Computed minimum direct gaps for crystals that contain lead

The table below lists the minimum direct gaps of 6 crystals that contain lead, as calculated with HSE03 in VASP 6.6.1. Before these calculations, the structures had been relaxed using r2SCAN. The mean atomic mass given in the table was not a result of the calculations but followed from the chemical formula.

```
crystal     structure  minimum direct gap (eV)  mean atomic mass (u)
ZrSnPb2O6        P4mm                      3.7                  72.0
Cu2PbO2          C2/c                      1.5                  73.3
ZnPb3Se2S2         Cm                      1.8                 113.6
Sr2MgPb2O7    P-42_1m                      2.6                  60.5
Pb5TeSe2S2      I-4m2                      0.8                 138.6
BaTi2PbO6        Amm2                      3.5                  53.6
```

The table showed a tendency for the minimum direct gap to be smaller in crystals where the mean atomic mass was higher. One exception was ZrSnPb2O6, whose mean atomic mass of 72.0 u was higher than the 60.5 u of Sr2MgPb2O7, while its minimum direct gap, 3.7 eV, was larger than that of Sr2MgPb2O7, 2.6 eV. Of the crystals in the table, ZrSnPb2O6 had the largest minimum direct gap, at 3.7 eV, and Pb5TeSe2S2 the smallest, at 0.8 eV. The minimum direct gap of ZrSnPb2O6 was 3.7 eV and that of Cu2PbO2 was 1.5 eV, a clear difference, while their mean atomic mass was nearly equal at 72.0 u and 73.3 u.